We calculated the outward shift of the neighbours and density of states near the Fermi level of 9 point defects in crystals that contain zirconium with r2SCAN, using VASP, and collected the results in the table below.

```
crystal   crystal structure                                                defect  mean outward shift of neighbours (Å)  DOS within 0.4 eV of the Fermi level (states/eV per atom)
ZrSiO                P4/nmm                          Zr vacancy, cell of 23 atoms                                 0.186                                                       0.16
ZrB2                 P6/mmm                          Zr vacancy, cell of 23 atoms                                −0.003                                                       0.17
ZrSi2                  Cmcm  Si vacancy (next to 2 Si and 6 Zr), cell of 29 atoms                                −0.043                                                       0.24
ZrHf2CN2              P-3m1                     C-on-N antisite, cell of 24 atoms                                −0.012                                                       0.25
ZrNbC2                 R-3m                           C vacancy, cell of 27 atoms                                 0.097                                                       0.27
ZrHf3N4              P4/mmm   N vacancy (next to 2 Hf and 4 Zr), cell of 31 atoms                                 0.000                                                       0.28
ZrW2            cubic Laves                    W-on-Zr antisite, cell of 24 atoms                                −0.018                                                       0.43
LiMg14Zr               Amm2            Mg vacancy (site 2 of 7), cell of 31 atoms                                −0.023                                                       0.46
ZrWC                   P3m1                    Zr-on-W antisite, cell of 27 atoms                                 0.069                                                       0.48
```

The outward shift of the neighbours is largest for the Zr vacancy in ZrSiO (0.186 Å) and smallest for the Si vacancy in ZrSi2 (−0.043 Å). In this table there is no clear relation between the outward shift of the neighbours and the density of states near the Fermi level.